We calculate the density of states near the Fermi level, formation energy and mean nearest-neighbour distance of 10 crystals that contain palladium with PBEsol, running VASP, and collect the results in this table.

| crystal | structure | DOS within 0.2 eV of the Fermi level (states/eV per atom) | formation energy (eV/atom) | mean nearest-neighbour distance (Å) |
|---|---|---|---|---|
| MnNi4Pd2Pt | P4mm | 1.458 | -0.0417 | 2.5198 |
| TaPd5 | F-43m | 0.481 | -0.1104 | 2.6761 |
| TiInAgPd | F-43m | 0.599 | -0.2372 | 2.7867 |
| Ni3PdSn4 | Pm | 0.292 | -0.3266 | 2.5513 |
| PdPt5Ge3 | Amm2 | 0.214 | -0.4069 | 2.4947 |
| PdRuSiGe | P2_1 | 0.153 | -0.5008 | 2.4694 |
| Pd2SiGe | P4mm | 0.250 | -0.5053 | 2.5096 |
| LiTiPd2 | Heusler | 0.843 | -0.5105 | 2.6334 |
| PdIrSiGe | Pmn2_1 | 0.188 | -0.5729 | 2.4329 |
| Pd3Pt2IrSi3 | Pm | 0.252 | -0.6586 | 2.4048 |

At 2.7867 Å, the mean nearest-neighbour distance of TiInAgPd is the largest in the table. Pd3Pt2IrSi3 sits at the other end with 2.4048 Å. The data show a tendency for the mean nearest-neighbour distance to follow the density of states near the Fermi level, so crystals with a higher density of states near the Fermi level mostly show a larger mean nearest-neighbour distance. MnNi4Pd2Pt and TaPd5 run against this tendency: MnNi4Pd2Pt has the higher density of states near the Fermi level (1.458 states/eV per atom against 0.481 states/eV per atom), yet its mean nearest-neighbour distance is smaller (2.5198 Å against 2.6761 Å). Whether all of these crystals can be made lies outside what these calculations show. Some are known only on paper.